Listed here are 10 crystals of space group P4_2/mnm with their volume per atom and band gap. The values come from calculations with r2SCAN+D3(BJ)-ATM, run in the unnamed code.

```
crystal,volume per atom (Å³),band gap (eV)
SiO2,7.748,6.623
VO2,9.672,0.000
TiO2,10.346,2.226
CuO,11.623,0.000
SnO2,12.025,1.824
MgO,12.231,4.203
ZnO,12.257,1.219
HfO2,12.513,4.545
O,18.046,2.121
CdSe,29.917,1.237
```

No clear relation between volume per atom and band gap appears in this table. MgO and ZnO have nearly the same volume per atom, 12.231 Å³ and 12.257 Å³, but clearly different band gaps, 4.203 eV and 1.219 eV. In this set the volume per atom is largest for CdSe (29.917 Å³) and smallest for SiO2 (7.748 Å³).